### Calculated values of volume per atom, elastic constant C33 and longitudinal speed of sound for crystals of space group P4_2/mmc

I ran r2SCAN calculations in the unnamed code for 7 crystals of space group P4_2/mmc, and the table gives the volume per atom, elastic constant C33 and longitudinal speed of sound that came out of them.

```
crystal  volume per atom (Å³)  C33 (GPa)  longitudinal speed of sound (km/s)
SnSe                    30.21        135                               2.841
PtSe                    21.65        271                               3.804
PdSe                    21.87        194                               3.915
TaW3                    16.59        505                               4.854
ReW3                    15.81        611                               5.156
CuO                     10.73        388                               5.676
NiO                      9.65        495                               6.815
```

Crystals with a higher elastic constant C33 mostly have a smaller volume per atom. The tendency does not hold for TaW3 and CuO. The elastic constant C33 of TaW3 is 505 GPa and that of CuO is 388 GPa, but the volume per atom of TaW3, 16.59 Å³, is larger than the 10.73 Å³ of CuO.